### Calculated volume per atom and maximum zone-centre phonon frequency without LO shift of crystals of four elements

Here we compare 10 crystals of four elements. For each, the table gives the volume per atom and maximum zone-centre phonon frequency without LO shift. These were calculated with PBEsol, using VASP.

\begin{tabular}{lrr}
\hline
crystal & volume per atom (Å³) & max. phonon at Γ, no LO shift (cm⁻¹) \\
\hline
Ga2In2Bi3As (Pmm2) & 32.232 & 200.6 \\
InGaZnO4 (R3m) & 11.711 & 624.7 \\
HfTiAsC (P4/mmm) & 15.021 & 483.6 \\
Ca2HfSnO6 (Amm2) & 13.432 & 816.7 \\
K3BaSe2I (P4/mmm) & 41.670 & 158.5 \\
CdHgPBr (Pmm2) & 29.168 & 371.3 \\
ZnCd3SeS3 (R3m) & 24.098 & 287.5 \\
SiSn2PbO8 (Cmmm) & 11.420 & 756.8 \\
K2TlAgF6 (Fm-3m) & 17.957 & 412.7 \\
Al4NiCu2Pt (Pmmm) & 12.986 & 387.7 \\
\hline
\end{tabular}

The range of the volume per atom runs from 11.420 Å³ for SiSn2PbO8 to 41.670 Å³ for K3BaSe2I. A larger volume per atom usually means a lower maximum zone-centre phonon frequency without LO shift in this table. The link is a tendency, not an exact one. An exception appears with HfTiAsC and Al4NiCu2Pt. Of the two, HfTiAsC has the larger volume per atom: 15.021 Å³ versus 12.986 Å³. Its maximum zone-centre phonon frequency without LO shift, however, is higher: 483.6 cm⁻¹ versus 387.7 cm⁻¹.